**Comparing crystals with the spinel structure by bulk modulus and longitudinal speed of sound**

Below are 18 crystals with the spinel structure with their bulk modulus and longitudinal speed of sound, as calculated in VASP 6.6.1 with PBE.

| crystal | bulk modulus (GPa) | longitudinal speed of sound (km/s) |
|---|---|---|
| Al2CdTe4 | 46.58 | 3.65 |
| MgGa2O4 | 162.54 | 7.26 |
| Mg2SnO4 | 141.48 | 6.99 |
| Sc2CdO4 | 139.93 | 6.76 |
| ZnAl2O4 | 188.59 | 8.49 |
| CaLu2S4 | 61.10 | 4.16 |
| Al2CdSe4 | 63.42 | 4.49 |
| Y2CdSe4 | 51.77 | 3.93 |
| La2CdS4 | 53.12 | 4.29 |
| ZnAl2Se4 | 67.11 | 4.89 |
| Lu2CdS4 | 66.28 | 4.17 |
| Zn2SnO4 | 149.56 | 5.86 |
| Lu2HgS4 | 63.94 | 3.83 |
| HgAl2Se4 | 62.04 | 4.08 |
| Al2CuO4 | 184.09 | 7.37 |
| ZnGa2O4 | 168.16 | 6.78 |
| Sc2ZnO4 | 147.84 | 7.62 |
| Lu2ZnS4 | 70.12 | 4.46 |

The highest bulk modulus in the table belongs to ZnAl2O4 (188.59 GPa), the lowest bulk modulus to Al2CdTe4 (46.58 GPa). There is a rough trend that the bulk modulus is higher where the longitudinal speed of sound is higher. La2CdS4 and Lu2HgS4 do not follow this. The longitudinal speed of sound of La2CdS4 is higher (4.29 km/s versus 3.83 km/s), but its bulk modulus of 53.12 GPa is lower than the 63.94 GPa of Lu2HgS4. Crystals that contain oxygen (8 of them) have a mean bulk modulus of 160.27 GPa, compared with 60.55 GPa for the others.